## Volume per atom and density, computed for crystals of space group P4/mmm that contain sulfur

Listed here are 10 crystals of space group P4/mmm that contain sulfur with their volume per atom and density. The values come from calculations with PBE, run in VASP. Only the formula is needed for the mean atomic mass, which is therefore not a result of the calculations.

```
crystal    volume per atom (Å³)  mean atomic mass (u)  density (g/cm³)
CaTiSO2                   15.02                  30.4              3.4
VCuSO2                    13.20                  35.7              4.5
Y2PS                      21.92                  60.2              4.6
ZrTi2PbS6                 20.30                  58.7              4.8
Zn3SnS4                   18.78                  55.4              4.9
Ge4Se3S                   22.11                  69.9              5.3
Sn4Se3S                   26.92                  93.0              5.7
InTlSeS                   25.55                 107.6              7.0
Pb4Se3S                   29.17                 137.2              7.8
Yb2SeS                    24.18                 114.3              7.8
```

- Crystals with a larger volume per atom tend to have a higher mean atomic mass as well.
- Sn4Se3S runs against this tendency: its volume per atom of 26.92 Å³ is larger than that of Yb2SeS (24.18 Å³), yet its mean atomic mass, 93.0 u, is lower than the 114.3 u of Yb2SeS.
- Down one group of the periodic table, with only one element changed, the volume per atom rises at each step: Ge4Se3S 22.11 Å³, Sn4Se3S 26.92 Å³, Pb4Se3S 29.17 Å³.
- Among the 5 crystals that contain selenium, the volume per atom averages 25.59 Å³. The remaining crystals average 17.84 Å³.